## Values of maximum zone-centre phonon frequency without LO shift and longitudinal speed of sound for crystals that contain oxygen

Listed here are 8 crystals that contain oxygen together with their maximum zone-centre phonon frequency without LO shift and longitudinal speed of sound. All values were obtained from rigid-ion Morse calculations carried out in LAMMPS 22 Jul 2025.

| crystal | structure | max. phonon at Γ, no LO shift (cm⁻¹) | longitudinal speed of sound (km/s) |
|---|---|---|---|
| SnO2 | Pbcn | 824 | 7.107 |
| Ba2SrZr3O9 | P4/mmm | 880 | 7.336 |
| Zr2TiSiO8 | Cmmm | 946 | 9.426 |
| ScAlO3 | cubic perovskite | 835 | 9.116 |
| Mg2TiGeO6 | R3 | 831 | 8.191 |
| TiSiGe2O8 | Cmmm | 968 | 9.577 |
| LiScO2 | R-3m | 959 | 7.510 |
| TiSiO4 | P-42_1m | 962 | 10.350 |

Of the crystals listed, TiSiGe2O8 has the highest maximum zone-centre phonon frequency without LO shift, at 968 cm⁻¹, and SnO2 has the lowest, at 824 cm⁻¹. Across the table, the longitudinal speed of sound is usually higher where the maximum zone-centre phonon frequency without LO shift is higher. The tendency does not hold for Ba2SrZr3O9 and Mg2TiGeO6: Ba2SrZr3O9 has the higher maximum zone-centre phonon frequency without LO shift of the two, 880 cm⁻¹ against 831 cm⁻¹, but its longitudinal speed of sound, 7.336 km/s, is lower than that of Mg2TiGeO6, 8.191 km/s. Similarly, LiScO2 has a higher maximum zone-centre phonon frequency without LO shift than ScAlO3 (959 cm⁻¹ and 835 cm⁻¹, respectively), whereas its longitudinal speed of sound is lower, at 7.510 km/s against 9.116 km/s for ScAlO3. Averaged over the 3 crystals that contain silicon, the maximum zone-centre phonon frequency without LO shift is 959 cm⁻¹. The remaining crystals give a mean of 866 cm⁻¹. LiScO2 and TiSiO4 have nearly the same maximum zone-centre phonon frequency without LO shift (959 cm⁻¹ and 962 cm⁻¹), but their longitudinal speed of sound differs clearly: 7.510 km/s against 10.350 km/s. Whether every one of these crystals can actually be made is not settled by such calculations. Some are known only on paper.